# Ionisation energy, electron affinity and minimum direct gap of films with (001) faces

The ionisation energy, electron affinity and minimum direct gap of 7 films with (001) faces follow. They were calculated with CP2K, using optB88-vdW. The geometries come from an earlier relaxation with PBE.

| crystal | crystal structure | film | ionisation energy (eV) | electron affinity (eV) | minimum direct gap (eV) |
|---|---|---|---|---|---|
| TiGe2O6(001) | C2 | 11.7 Å | 8.7 | 5.2 | 3.523 |
| SiGeO4(001) | P2_1 | 7.1 Å | 8.3 | 5.6 | 2.719 |
| GeO2(001) | – | 9 Å, O at the surface | 7.3 | 6.8 | 0.512 |
| TiWO4(001) | P2_1/c | 5.0 Å | 5.2 | 4.8 | 0.414 |
| Si(001) | diamond | 17.8 Å, H-capped | 5.1 | 3.9 | 1.173 |
| PtBiTe(001) | P2_13 | 6.8 Å | 4.5 | 4.3 | 0.199 |
| ScN(001) | rock salt | 9.0 Å | 3.8 | 3.7 | 0.150 |

The ionisation energy and the electron affinity tend to rise together. A higher ionisation energy usually comes with a larger electron affinity. An exception: TiGe2O6(001) has a higher ionisation energy than GeO2(001) (8.7 eV against 7.3 eV). Its electron affinity is smaller all the same (5.2 eV against 6.8 eV). Of all entries, GeO2(001) has the largest electron affinity: 6.8 eV. At the other end is ScN(001), with 3.7 eV.